# Effective electron mass, density and minimum direct gap of crystals that contain phosphorus

Each row of the table is one of 9 crystals that contain phosphorus, and the columns give the effective electron mass, density and minimum direct gap. All values come from calculations with PBE, run in GPAW 26.7.0.

| crystal | electron mass (mₑ) | density (g/cm³) | minimum direct gap (eV) |
|---|---|---|---|
| Ag3PS4 (I-42m) | 0.19 | 4.51 | 1.16 |
| Zn3P2 (P4_2/nmc) | 0.14 | 4.56 | 0.30 |
| Al3AsP2 (Pmm2) | 0.31 | 2.77 | 1.46 |
| AlPO4 (P3_221) | 0.51 | 2.45 | 5.63 |
| Al3InP4 (P3m1) | 0.39 | 2.99 | 1.65 |
| K4CdP2 (R-3m) | 0.27 | 2.14 | 0.93 |
| Na3PSe4 (P-42_1c) | 0.55 | 3.43 | 1.12 |
| MgZnPI (P3m1) | 0.20 | 3.49 | 0.85 |
| Al5InP6 (P3m1) | 0.40 | 2.77 | 1.64 |

The minimum direct gap ranges from 0.30 eV for Zn3P2 to 5.63 eV for AlPO4. There is a tendency, with some exceptions, for the minimum direct gap to be larger in crystals where the effective electron mass is larger.

Na3PSe4 and Al3InP4 go against this tendency. The effective electron mass of Na3PSe4 (0.55 mₑ) is larger than that of Al3InP4 (0.39 mₑ), yet its minimum direct gap (1.12 eV) is smaller than the minimum direct gap of Al3InP4 (1.65 eV). The mean minimum direct gap is 2.59 eV for the 4 crystals that contain aluminium and 0.87 eV for all the others.